This page collects the volume per atom and density of 9 crystals of three elements, as calculated with PBEsol in VASP. Unlike the other columns, the mean atomic mass comes straight from the formula rather than from the calculations.

```
crystal	structure	volume per atom (Å³)	density (g/cm³)	mean atomic mass (u)
BaZrO3	Imma	14.72	6.2	55
W5SiB2	I4/mcm	12.52	16.1	121
AlIn4As5	Imm2	27.09	5.3	86
RbNaTe	half-Heusler	41.72	3.1	79
NiBiO3	P4mm	11.20	9.4	63
LiBiSe3	R-3c	24.07	6.2	91
Pd4SnN4	P-43m	14.01	7.9	67
Mg3Zn5Te8	Pm	29.90	4.9	89
Cd3HgS4	P-43m	24.98	5.5	83
```

RbNaTe has the largest volume per atom in the table, at 41.72 Å³, while NiBiO3 has the smallest volume per atom, at 11.20 Å³. On the whole, crystals with a larger volume per atom have a lower density, though the trend is not strict. Comparing W5SiB2 and NiBiO3 shows an exception. The volume per atom is larger for W5SiB2 (12.52 Å³) than for NiBiO3 (11.20 Å³). The density, however, is higher for W5SiB2 (16.1 g/cm³) than for NiBiO3 (9.4 g/cm³). The atoms of W5SiB2 take up more room than those of NiBiO3, yet W5SiB2 is denser. The reason is the mean atomic mass, which is 121 u for W5SiB2 and 63 u for NiBiO3.